Computed lattice parameter a, formation energy and density for a set of crystals of space group Pm-3

Calculations with MACE-MPA-0 in MACE provided the lattice parameter a, formation energy and density of 10 crystals of space group Pm-3, which are presented in the following table. The mean atomic mass given in the table is not a calculated quantity. It follows directly from the chemical formula.

| crystal | a (Å) | formation energy (eV/atom) | density (g/cm³) | mean atomic mass (u) |
|---|---|---|---|---|
| Ta6SiGe | 5.0840 | -0.28 | 14.992 | 148 |
| AlPtMo6 | 5.0045 | -0.16 | 10.569 | 100 |
| Nb6CoCu | 5.0935 | 0.01 | 8.544 | 85 |
| Mo6SiAs | 4.9450 | -0.16 | 9.320 | 85 |
| Ti6AuIr | 5.0232 | -0.47 | 8.861 | 85 |
| Ti6AgIr | 5.0411 | -0.26 | 7.613 | 73 |
| Ti6CuIr | 4.9805 | -0.31 | 7.298 | 68 |
| V6PtSi | 4.7441 | -0.43 | 8.224 | 66 |
| Cr6CdGe | 4.6887 | 0.25 | 8.007 | 62 |
| V6PdSi | 4.7274 | -0.30 | 6.918 | 55 |

Crystals with a higher mean atomic mass tend to have a larger lattice parameter a as well, although the trend is not without exceptions. AlPtMo6 and Nb6CoCu go against this tendency. AlPtMo6 has the higher mean atomic mass of the two (100 u against 85 u). Yet its lattice parameter a is smaller: 5.0045 Å against 5.0935 Å. The comparison of Mo6SiAs with Ti6AgIr gives a further exception. With 85 u, the mean atomic mass of Mo6SiAs is higher than the 73 u of Ti6AgIr, whereas the lattice parameter a of Mo6SiAs, at 4.9450 Å, is smaller than that of Ti6AgIr, at 5.0411 Å. With a lattice parameter a of 5.0935 Å, Nb6CoCu stands at the top of the set. Cr6CdGe stands at the bottom, with 4.6887 Å. Along the series Ti6CuIr 4.9805 Å, Ti6AgIr 5.0411 Å, Ti6AuIr 5.0232 Å, in which one element moves down a group of the periodic table, the lattice parameter a does not change in one direction throughout.